# Point defects in crystals that contain zirconium: calculated outward shift of the neighbours and maximum gap near the Fermi level

For 19 point defects in crystals that contain zirconium, the outward shift of the neighbours and maximum gap near the Fermi level were calculated with r2SCAN using the unnamed code, and the results are collected in the following table.

| crystal | crystal structure | defect | mean outward shift of neighbours (Å) | max. gap near the Fermi level (eV) |
|---|---|---|---|---|
| ZrTi2Pb3O9 | Pmm2 | O vacancy (site 2 of 6), cell of 29 atoms | 0.1 | 0.920 |
| Zr2HfTiO8 | C222 | O vacancy (next to 1 Hf, 1 Ti and 1 Zr), cell of 35 atoms | 0.0 | 3.015 |
| NaLaZr2O6 | Imm2 | Na-on-La antisite, cell of 40 atoms | 0.1 | 4.232 |
| ZrHfTeS3 | – | S-on-Te antisite, sheet, cell of 36 atoms | 0.0 | 0.516 |
| ZrHfSi2O8 | I-4m2 | Si vacancy (site 2 of 2), cell of 35 atoms | 0.1 | 3.602 |
| ZrHf3O8 | I-42m | Hf-on-Zr antisite, cell of 48 atoms | 0.0 | 5.070 |
| ZrPtSn2Se4S4 | – | Sn-on-Se antisite (next to 2 Sn and 1 Zr), sheet, cell of 36 atoms | 0.2 | 0.595 |
| Zr3Hf3N4O6 | Cm | Zr vacancy (site 3 of 3), cell of 31 atoms | 0.1 | 1.700 |
| ZrSnSe4 | – | Se-on-Sn antisite, sheet, cell of 36 atoms | -0.1 | 0.266 |
| ZrSi2Ge2SnN8 | Pm | Si-on-Ge antisite (site 2 of 2), cell of 28 atoms | -0.1 | 2.448 |
| ZrO2 | P4_2/nmc | Zr vacancy, cell of 47 atoms | 0.0 | 3.115 |
| ZrTi3O8 | P2/m | O vacancy (site 2 of 4), cell of 47 atoms | 0.3 | 2.385 |
| BaSrZrTiO6 | F-43m | Sr vacancy, cell of 39 atoms | 0.1 | 3.021 |
| Li2ZrTeO6 | R3 | Zr vacancy, cell of 39 atoms | 0.1 | 2.245 |
| ZrHfO4 | Pmmn | Zr-on-Hf antisite, cell of 48 atoms | 0.0 | 4.767 |
| ScZrAgSe4 | Imma | Zr vacancy, cell of 27 atoms | 0.0 | 0.496 |
| ZrHf2Te2S4 | – | Te-on-Hf antisite, sheet, cell of 36 atoms | 0.1 | 1.030 |
| ZrSiC2 | P3m1 | C vacancy (next to 1 Si and 3 Zr), cell of 31 atoms | -0.1 | 0.590 |
| ZrHfGe2O8 | I-4 | Ge vacancy (site 1 of 2), cell of 23 atoms | 0.1 | 3.153 |

Among all entries, the largest maximum gap near the Fermi level is found for the Hf-on-Zr antisite in ZrHf3O8 and the smallest maximum gap near the Fermi level for the Se-on-Sn antisite in ZrSnSe4, with values of 5.070 eV and 0.266 eV respectively. Comparing the outward shift of the neighbours with the maximum gap near the Fermi level across the table reveals no clear trend. The 12 crystals that contain oxygen have a mean maximum gap near the Fermi level of 3.102 eV, while the mean for the remaining crystals is 0.849 eV.